The following 15 fluorine interstitials in crystals that contain oxygen are listed with their defect formation energy, maximum atomic spin moment and maximum gap near the Fermi level, as calculated in VASP with PBE.

| crystal | crystal structure | defect | defect formation energy (eV) | max. spin moment of an atom (μB) | max. gap near the Fermi level (eV) |
|---|---|---|---|---|---|
| SiO2 | P4_2/mnm | F interstitial, cell of 25 atoms | 5.4 | 0.513 | 3.4 |
| Si3GeO8 | Cmmm | F interstitial, cell of 25 atoms | 4.3 | 0.543 | 1.9 |
| SiGe3O8 | P2 | F interstitial, cell of 25 atoms | 3.8 | 0.500 | 0.8 |
| GeO2 | P4_2/mnm | F interstitial, cell of 25 atoms | 3.2 | 0.540 | 1.2 |
| GeSnO4 | Cmmm | F interstitial, cell of 25 atoms | 1.5 | 0.585 | 1.0 |
| Zr3HfO8 | I-42m | F interstitial, cell of 25 atoms | 0.6 | 0.426 | 2.6 |
| Si2GeO6 | C2 | F interstitial, cell of 37 atoms | 0.5 | 0.422 | 4.0 |
| CeO2 | fluorite | F interstitial, cell of 25 atoms | 0.1 | 0.069 | 1.7 |
| LuScSi2O7 | C2 | F interstitial, cell of 34 atoms | -0.1 | 0.108 | 4.6 |
| AlInO3 | P6_3/mmc | F interstitial, cell of 31 atoms | -0.4 | 0.245 | 2.3 |
| La2Ti2O7 | Cmc2_1 | F interstitial, cell of 45 atoms | -0.7 | 0.407 | 2.2 |
| LuY3O6 | R3 | F interstitial, cell of 31 atoms | -0.7 | 0.109 | 4.6 |
| AlCuO2 | P6_3/mmc | F interstitial, cell of 33 atoms | -0.9 | 0.239 | 1.0 |
| RbNaH2O2 | Pm | F interstitial, +1% biaxial strain in the (001) plane, cell of 37 atoms | -2.1 | 0.128 | 2.9 |
| Li16Nb2N8O | R-3 | F interstitial, cell of 28 atoms | -2.2 | 0.104 | 3.3 |

Defect formation energy ranges from -2.2 eV for the F interstitial in Li16Nb2N8O to 5.4 eV for the F interstitial in SiO2. As a tendency, defect formation energy is higher in crystals whose maximum atomic spin moment is larger.

Compare the F interstitial in AlCuO2 and the F interstitial in CeO2: maximum atomic spin moment 0.239 μB against 0.069 μB, defect formation energy -0.9 eV against 0.1 eV. Here the larger maximum atomic spin moment comes with a defect formation energy that is lower. Mean defect formation energy: 2.8 eV for the 5 crystals that contain silicon, -0.2 eV for the rest. Charge state: neutral. Reference for atoms added or removed: the pure elements.